**Hydrogen interstitials compared by maximum shift of a host atom and defect formation energy**

This table holds 9 hydrogen interstitials. Each row gives the maximum shift of a host atom and defect formation energy, calculated with LDA in GPAW.

```
crystal    crystal structure                            defect  max. shift of a host atom (Å)  defect formation energy (eV)
Ta2Si                 I4/mcm  H interstitial, cell of 25 atoms                            0.0                          -0.5
TaB2                  P6/mmm  H interstitial, cell of 25 atoms                            0.1                           2.3
TiNbAl6                 C2/m  H interstitial, cell of 25 atoms                            0.1                           0.0
KMgSb                 P4/nmm  H interstitial, cell of 25 atoms                            0.1                           1.4
BaTe               rock salt  H interstitial, cell of 33 atoms                            0.1                           1.3
Si7Ge                    R3m  H interstitial, cell of 33 atoms                            0.3                           1.3
Ti2Ge2SeS               P4mm  H interstitial, cell of 25 atoms                            0.3                           1.0
Si3As4                 P-43m  H interstitial, cell of 29 atoms                            0.4                           1.1
Si11Ge                  P3m1  H interstitial, cell of 49 atoms                            0.5                           1.1
```

The defect formation energy ranges from -0.5 eV for the H interstitial in Ta2Si to 2.3 eV for the H interstitial in TaB2. Compare the maximum shift of a host atom with the defect formation energy. No clear trend links them in this set.

The defects are neutral. Their energies are for atoms exchanged with the pure elements.